On the c-axis Drude plasma energy and Debye temperature of crystals of four elements

The following table gathers calculated c-axis Drude plasma energy and Debye temperature for 6 crystals of four elements. The calculations were performed in the unnamed code at the PBEsol level.

```
crystal     structure  c-axis Drude plasma energy (eV)  elastic Debye temperature (K)
ZrNb2CN2       I4/mmm                             4.85                         673.94
NbVCO            P3m1                             2.73                         660.28
NbVCS             R3m                             2.54                         590.38
HfTa2CN2         P3m1                             7.85                         513.57
NbWSiC           P3m1                             4.13                         441.17
AgAuPd2Sn2      P-3m1                             4.60                         189.08
```

No evident connection between the Debye temperature and the c-axis Drude plasma energy emerges from these values. The extremes of Debye temperature are found in ZrNb2CN2 (673.94 K) and AgAuPd2Sn2 (189.08 K).